Below you find the minimum direct gaps of 10 crystals that contain magnesium. None of these values were measured. They were calculated with vdW-DF2 in SIESTA. All structures had been relaxed in advance. That relaxation used PBE, a different method. The average atomic mass is given for reference. It follows from the formula of each crystal.

```
crystal             minimum direct gap (eV)  mean atomic mass (u)
MgSiN2 (Pna2_1)                        4.74                  20.1
MgZnAl4O8 (F-43m)                      4.62                  23.3
MgTi2O5 (Cmcm)                         2.82                  25.0
Ba2MgB6O12 (R-3)                       5.56                  26.5
Mg4Zn3O7 (R3m)                         2.47                  29.0
MgZn3O4 (P-43m)                        1.60                  35.6
La2MgTiO6 (P2_1/c)                     3.20                  44.6
MgHfIn2O6 (P-6m2)                      0.26                  52.8
MgCd3O4 (P-43m)                        0.55                  53.2
Mg3Te2Se (P6_3mc)                      1.91                  67.8
```

A pattern appears when we sort by minimum direct gap. As the minimum direct gap becomes larger, the mean atomic mass mostly becomes lower. Some crystals may break the pattern. The trend has exceptions, and Ba2MgB6O12 and MgZnAl4O8 are one example. Ba2MgB6O12 has a larger minimum direct gap than MgZnAl4O8 (5.56 eV versus 4.62 eV). Still, the mean atomic mass of Ba2MgB6O12 is higher (26.5 u versus 23.3 u). The same kind of exception appears with La2MgTiO6 and Mg4Zn3O7. With 3.20 eV, La2MgTiO6 has the larger minimum direct gap of the two, since Mg4Zn3O7 has 2.47 eV. Its mean atomic mass, however, is higher. It is 44.6 u for La2MgTiO6 and 29.0 u for Mg4Zn3O7.